## Films with (010) faces: mean nearest-neighbour distance and surface energy

We ran PBE calculations in Quantum ESPRESSO for 12 films with (010) faces. The table shows the resulting mean nearest-neighbour distance and surface energy.

| crystal | crystal structure | film | mean nearest-neighbour distance (Å) | surface energy (J/m²) |
|---|---|---|---|---|
| InAlN2(010) | Pmn2_1 | 17.7 Å | 1.962 | 3.142 |
| CoNiSiGe(010) | Pmn2_1 | 15.9 Å | 2.315 | 2.060 |
| TiSi2(010) | Fddd | 8.3 Å | 2.515 | 1.863 |
| GaAlN2(010) | Pmc2_1 | 16.5 Å | 1.895 | 1.631 |
| NiCu5(010) | C2/m | 7.2 Å | 2.496 | 1.631 |
| PtIrGe2(010) | Pmc2_1 | 18.8 Å | 2.472 | 1.584 |
| ZrHfTiN3(010) | Imm2 | 6.7 Å | 2.163 | 1.337 |
| Ti2N2O(010) | Cc | 10.3 Å | 1.885 | 1.100 |
| TiSiO4(010) | Cmmm | 9.5 Å | 1.833 | 1.094 |
| SiGeO4(010) | Cc | 4.4 Å | 1.659 | 0.446 |
| SiCO4(010) | Cc | 3.9 Å | 1.431 | 0.428 |
| NbVO5(010) | Cm | 7.5 Å | 1.735 | 0.366 |

The highest surface energy is found for InAlN2(010) (3.142 J/m²), the lowest surface energy for NbVO5(010) (0.366 J/m²). In most cases, the crystal with the larger mean nearest-neighbour distance also has the higher surface energy. NiCu5(010) and InAlN2(010) break the trend. With 2.496 Å, the mean nearest-neighbour distance of NiCu5(010) is larger than the 1.962 Å of InAlN2(010). The surface energy of NiCu5(010) is lower, though: 1.631 J/m² against 3.142 J/m². Crystals that contain oxygen (5 of them) average 0.687 J/m² in surface energy, the rest 1.893 J/m².